**Crystals of space group P3m1: volume per atom and formation energy**

This table lists the volume per atom and formation energy of 6 crystals of space group P3m1. The values were calculated with PBEsol in GPAW. The mean atomic mass follows from the formula alone. No calculation was needed for it.

```
crystal      mean atomic mass (u)  volume per atom (Å³)  formation energy (eV/atom)
MgZn2Pb3Te6                 128.5                  36.0                       -0.30
Zn2HgTeSe2                  102.8                  26.2                       -0.43
InCuAgPd3                   100.9                  15.2                       -0.28
Ni4Ag5Sn3                    94.2                  15.6                        0.01
AlIn2As2N                    70.1                  21.8                       -0.05
ZrSi7Ge4C4                   39.1                  14.8                        0.22
```

- Most crystals with a larger volume per atom show a lower formation energy. This does not have to hold for every pair.
- The trend does not hold for MgZn2Pb3Te6 and Zn2HgTeSe2. MgZn2Pb3Te6 has a volume per atom of 36.0 Å³, while Zn2HgTeSe2 has 26.2 Å³. However, MgZn2Pb3Te6 has a formation energy of -0.30 eV/atom, which is higher than the -0.43 eV/atom of Zn2HgTeSe2.
- Among these crystals, the volume per atom is largest for MgZn2Pb3Te6, with 36.0 Å³. It is smallest for ZrSi7Ge4C4, with 14.8 Å³.

The calculations say nothing about whether a crystal can be made. Some of the crystals in this list are only on paper.